We calculated formation energy and volume per atom for 8 crystals that contain lutetium. All values come from PBE calculations carried out in VASP 6.6.1.

| crystal | formation energy (eV/atom) | volume per atom (Å³) |
|---|---|---|
| LuY2N3 (Immm) | −1.742 | 14.4 |
| Lu3Fe4Ge4 (Immm) | −0.494 | 16.6 |
| LuNiSi (Pnma) | −0.856 | 16.1 |
| Lu4Co6RuGe6 (Im-3m) | −0.616 | 15.3 |
| LuSc2BiO6 (R32) | −2.831 | 13.0 |
| Nd3Lu5VCd3 (P6_3mc) | −0.058 | 27.6 |
| Lu4Al16Co3 (P4/mmm) | −0.459 | 17.1 |
| LuAuPF (R3m) | −1.599 | 17.2 |

Among these crystals, Nd3Lu5VCd3 has the highest formation energy, −0.058 eV/atom, and LuSc2BiO6 has the lowest, −2.831 eV/atom. Crystals with a larger volume per atom tend to have a higher formation energy as well, though not in every case. The comparison of LuAuPF with Lu3Fe4Ge4 runs against the tendency: the volume per atom of LuAuPF is larger (17.2 Å³ against 16.6 Å³), whereas its formation energy is lower (−1.599 eV/atom against −0.494 eV/atom).